Calculations with PBEsol in VASP 6.6.1 give the defect formation energy and maximum gap near the Fermi level of the 12 point defects in crystals that contain sulfur shown in the table.

| crystal | crystal structure | defect | defect formation energy (eV) | max. gap near the Fermi level (eV) |
|---|---|---|---|---|
| Zn2SeS | R3m | S-on-Se antisite, cell of 28 atoms | -0.33 | 1.48 |
| Zn3CdS4 | P3m1 | Cd-on-Zn antisite (site 1 of 3), cell of 32 atoms | 0.50 | 1.53 |
| InAgS2 | Fdd2 | Ag vacancy, −1% biaxial strain in the (110) plane, cell of 31 atoms | 1.00 | 0.54 |
| ZnCdSeS | P3m1 | H interstitial, cell of 37 atoms | 1.68 | 0.55 |
| BaS | rock salt | Cu interstitial, cell of 33 atoms | 1.80 | 1.55 |
| ZnHgSeS | R3m | Hg-on-S antisite, cell of 28 atoms | 2.08 | 0.34 |
| InPS4 | I-4 | In-on-P antisite, cell of 30 atoms | 2.43 | 1.79 |
| Mg3SeS2 | I-4m2 | Se vacancy, cell of 29 atoms | 3.79 | 1.93 |
| ZnS | zinc blende | S interstitial, cell of 33 atoms | 3.98 | 1.68 |
| Mo3Te2Se3S | – | Mo vacancy (next to 2 S, 2 Se and 2 Te), sheet, cell of 26 atoms | 5.02 | 0.39 |
| MgAl2Se2S2 | I4_1md | Al vacancy, cell of 27 atoms | 5.33 | 1.46 |
| Hf2SnS6 | – | Hf vacancy, sheet, cell of 26 atoms | 6.95 | 1.18 |

Reading down the maximum gap near the Fermi level column, the largest value is that of the Se vacancy in Mg3SeS2, 1.93 eV, and the smallest value is that of the Hg-on-S antisite in ZnHgSeS, 0.34 eV. No clear trend connects the maximum gap near the Fermi level with the defect formation energy for these crystals. Compare the S-on-Se antisite in Zn2SeS and the Al vacancy in MgAl2Se2S2. Their maximum gaps near the Fermi level are close (1.48 eV and 1.46 eV), while their defect formation energies are not (-0.33 eV and 5.33 eV).